Table of minimum direct gaps for crystals of three elements

The minimum direct gaps given here for 15 crystals of three elements are results of LDA calculations run in Quantum ESPRESSO 7.5. Structure relaxation had been done separately with PBE+D3(BJ). The mean atomic mass is given by the composition and needs no calculation.

```
crystal	structure	minimum direct gap (eV)	mean atomic mass (u)
ZnB2I8	P-3m1	0.40	100
Zn2PI	P3m1	0.62	72
MgCdS10	C2/m	0.73	38
AlB5P6	Amm2	0.79	22
MgZnS10	C2/m	0.88	34
PtSnS4	P2/m	0.98	74
WSeS	P3m1	1.01	98
PtSnS4	C2/m	1.17	74
W2TeS3	Pmc2_1	1.19	99
W3MoS8	Imm2	1.48	75
WMoS4	P-6m2	1.55	68
HgSO4	Pmn2_1	1.61	49
Al3B5N8	Pm	1.99	15
AlBN2	R3	2.05	16
CaCdBr4	P2/m	2.73	79
```

Sorting by the minimum direct gap gives no clear order in the mean atomic mass. The minimum direct gap ranges from 0.40 eV for ZnB2I8 to 2.73 eV for CaCdBr4. Crystals that contain zinc, 3 in number, have a mean minimum direct gap of 0.63 eV, while the rest average 1.44 eV.